Here we report calculated band gap, ionisation energy and electron affinity for 12 films with (110) faces. All values come from HSE06 calculations run in VASP 6.6.1. We used structures that had previously been relaxed with LDA.

```
crystal      crystal structure    film  band gap (eV)  ionisation energy (eV)  electron affinity (eV)
TiO2(110)             I4_1/amd   4.0 Å            3.4                    6.97                    3.54
ZnTe(110)          zinc blende   4.2 Å            3.3                    5.79                    2.46
ZnSe(110)          zinc blende   7.9 Å            3.1                    6.27                    3.12
BeSe(110)          zinc blende   9.0 Å            3.0                    6.53                    3.52
CdTe(110)          zinc blende   9.1 Å            2.3                    5.73                    3.41
InAlN2(110)              I-42d   4.9 Å            1.9                    5.73                    3.85
InSb(110)          zinc blende  13.7 Å            1.3                    4.88                    3.62
AlSb(110)          zinc blende  19.5 Å            1.2                    5.27                    4.02
GaSb(110)          zinc blende   8.6 Å            1.2                    4.90                    3.73
ScInN2(110)             P4/mmm   4.5 Å            0.8                    4.07                    3.25
GaAs(110)                 Pa-3  12.2 Å            0.8                    4.92                    4.16
CuAsN2(110)              I-42d   9.6 Å            0.5                    5.82                    5.30
```

The band gap ranges from 0.5 eV for CuAsN2(110) to 3.4 eV for TiO2(110). Crystals with a larger electron affinity mostly show a smaller band gap, although not every pair need follow this.

InAlN2(110) and ScInN2(110) run against this pattern. InAlN2(110) has the larger electron affinity (3.85 eV vs. 3.25 eV), and still its band gap, 1.9 eV, is larger than the 0.8 eV found for ScInN2(110). The mean band gap is 1.1 eV among the 3 entries that contain nitrogen and 2.2 eV among those that do not.